For 13 crystals of four elements I calculated the Fermi velocity, density of states near the Fermi level and formation energy with PBE, using Quantum ESPRESSO. The results are in the table. The mean atomic mass did not need a calculation and simply followed from the chemical formula.

| crystal | mean Fermi velocity (×10⁵ m/s) | DOS within 0.2 eV of the Fermi level (states/eV per atom) | mean atomic mass (u) | formation energy (eV/atom) |
|---|---|---|---|---|
| CrFeNiPt (P4mm) | 2.736 | 0.96 | 90.4 | -0.05 |
| MgCuPCl (Pmm2) | 4.445 | 0.26 | 38.6 | -0.54 |
| TiTaCoRu (P4mm) | 2.923 | 0.72 | 97.2 | -0.39 |
| MnCoPtRu (P4mm) | 2.627 | 1.10 | 102.5 | 0.01 |
| AlNiAgRu (F-43m) | 2.548 | 1.10 | 73.7 | 0.04 |
| TiGaCoNi (P4mm) | 2.570 | 0.73 | 58.8 | -0.40 |
| ZnCdFeNi (Pmm2) | 3.397 | 0.62 | 73.1 | 0.17 |
| HfMoCN (R3m) | 5.075 | 0.40 | 75.1 | -0.76 |
| NiAuSnSb (P3m1) | 7.006 | 0.46 | 124.0 | -0.19 |
| MnFeCoPd (P4mm) | 2.198 | 0.91 | 69.0 | 0.04 |
| NbTlGeC (R3m) | 5.740 | 0.41 | 95.5 | 0.39 |
| TiAlInCu (P4mm) | 3.257 | 0.57 | 63.3 | -0.17 |
| VWCO (P3m1) | 1.843 | 0.89 | 65.7 | -0.51 |

Averaged over the 3 crystals that contain ruthenium, the density of states near the Fermi level was 0.97 states/eV per atom. For the others the mean was 0.62 states/eV per atom. The density of states near the Fermi level and the Fermi velocity tended to move in opposite directions: where the density of states near the Fermi level was higher, the Fermi velocity was mostly lower. One exception was MnCoPtRu: its density of states near the Fermi level was higher than that of VWCO (1.10 states/eV per atom against 0.89 states/eV per atom), yet its Fermi velocity was higher (2.627 ×10⁵ m/s against 1.843 ×10⁵ m/s). The comparison of NiAuSnSb with MgCuPCl was one more case that did not follow the trend. The density of states near the Fermi level was higher for NiAuSnSb, at 0.46 states/eV per atom compared with 0.26 states/eV per atom for MgCuPCl, yet the Fermi velocity of NiAuSnSb was higher, at 7.006 ×10⁵ m/s compared with 4.445 ×10⁵ m/s.